Results for crystals that contain tin: density and formation energy

Calculated density and formation energy for 8 crystals that contain tin are tabulated here. Method: SCAN, program: VASP.

```
crystal,density (g/cm³),formation energy (eV/atom)
Ta2Sn (P6_3/mmc),14.4,0.1501
Nb6AlSn (Pm-3),8.2,-0.2373
BaSnO3 (cubic perovskite),7.2,-2.5039
Si2SnPbO8 (Cmmm),6.9,-2.0230
Ba2TiSnO6 (P4/mmm),6.7,-3.0008
SiGeSn3 (Pm),5.2,0.1169
Si3Sn2C (P3m1),4.4,0.4002
MgSnAs2 (P3m1),4.4,-0.2985
```

The density and the formation energy show no clear relation in this table.